For 8 crystals that contain nitrogen we computed the effective hole mass and effective electron mass with PBE in CP2K 2026.2, and the results are collected in the table. We did not relax the structures with the same method. They had been relaxed with PBEsol before these calculations. We list the mean atomic mass as well, but it is fixed by the formula and not computed in these runs.

| crystal | structure | hole mass (mₑ) | mean atomic mass (u) | electron mass (mₑ) |
|---|---|---|---|---|
| Ga2InN3 | Cmc2_1 | 0.31 | 49.4 | 0.1 |
| AlIn2N3 | P-3m1 | 0.65 | 49.8 | 0.1 |
| Al2GaInN4 | P3m1 | 0.66 | 36.8 | 0.2 |
| GaAlN2 | P3m1 | 0.67 | 31.2 | 0.3 |
| ZnSiN2 | Pna2_1 | 1.18 | 30.4 | 0.4 |
| ScInN2 | R-3m | 0.41 | 46.9 | 0.4 |
| Sc3In2N5 | R-3m | 0.41 | 43.5 | 0.6 |
| Ti3Si3N8 | R3 | 1.60 | 24.3 | 1.6 |

A smaller effective hole mass is usually found in the crystals with a higher mean atomic mass, although not in every case. Compare AlIn2N3 with ScInN2. Although AlIn2N3 has a higher mean atomic mass (49.8 u versus 46.9 u), its effective hole mass is larger (0.65 mₑ versus 0.41 mₑ).